# A survey of mean nearest-neighbour distance and estimated Vickers hardness in crystals that contain aluminium

Here we compare 11 crystals that contain aluminium in terms of their mean nearest-neighbour distance and estimated Vickers hardness. The values were computed with PBEsol, using VASP 6.6.1.

```
crystal,structure,mean nearest-neighbour distance (Å),estimated Vickers hardness (GPa)
GaAlN2,Cm,1.9080,17.0
Ga3AlN4,Cm,1.9195,16.7
AlGaPN,Pmm2,2.0631,9.7
Al5BAs6,P3m1,2.3605,6.0
Al2AsP,I-42d,2.3949,6.4
AlGaInP3,Imm2,2.3975,6.4
GaAl3As4,I-42m,2.4581,6.1
Al4Sb2AsP,Pmm2,2.4884,5.2
AlInAs2,P-4m2,2.5121,4.8
Al4Sb3P,Pmm2,2.5263,4.8
Al2GaIn2Sb5,R3m,2.6919,3.7
```

In this set, no crystal exceeds Al2GaIn2Sb5 in mean nearest-neighbour distance (2.6919 Å), and none falls below GaAlN2 (1.9080 Å). On the whole, the estimated Vickers hardness is lower in crystals whose mean nearest-neighbour distance is larger, although not in every case. A counterexample is provided by AlGaInP3 and Al5BAs6. With a mean nearest-neighbour distance of 2.3975 Å, AlGaInP3 lies above Al5BAs6 at 2.3605 Å, but its estimated Vickers hardness, at 6.4 GPa, is higher than the 6.0 GPa found for Al5BAs6. Not every crystal considered here need be one that can be made. Some exist only on paper, and calculations of this kind cannot settle the question.